Density, transverse speed of sound and longitudinal speed of sound in a set of crystals of space group Pm-3m

The following table gives calculated values for the density, transverse speed of sound and longitudinal speed of sound of 11 crystals of space group Pm-3m. All values come from LDA calculations performed in SIESTA 5.4.2.

| crystal | density (g/cm³) | transverse speed of sound (km/s) | longitudinal speed of sound (km/s) |
|---|---|---|---|
| Pb4Te3Se | 8.4 | 1.881 | 3.292 |
| CaSn3Te4 | 6.1 | 2.147 | 3.813 |
| As | 6.3 | 2.568 | 4.790 |
| Cd4SO3 | 7.9 | 2.611 | 5.232 |
| Sr3PbS4 | 4.8 | 2.709 | 4.733 |
| CaMg3Se4 | 4.2 | 3.215 | 5.393 |
| YIn3N4 | 7.9 | 3.736 | 6.409 |
| ZrHf3N4 | 12.6 | 3.774 | 6.553 |
| Mg8SiGe3 | 2.9 | 4.083 | 6.521 |
| HfTi3N4 | 8.0 | 4.978 | 8.424 |
| Mg3CuO4 | 4.6 | 5.184 | 8.669 |

Knowing the density of a crystal in the table gives little indication of its transverse speed of sound. Those 3 crystals in the table that contain magnesium average 3.9 g/cm³ in density, while the others average 7.8 g/cm³. At the upper end of the range of densities stands ZrHf3N4 with 12.6 g/cm³, and at the lower end Mg8SiGe3 with 2.9 g/cm³. For Cd4SO3 the density is 7.9 g/cm³ and for HfTi3N4 it is 8.0 g/cm³, nearly the same value, but the transverse speed of sound is 2.611 km/s for the former and 4.978 km/s for the latter.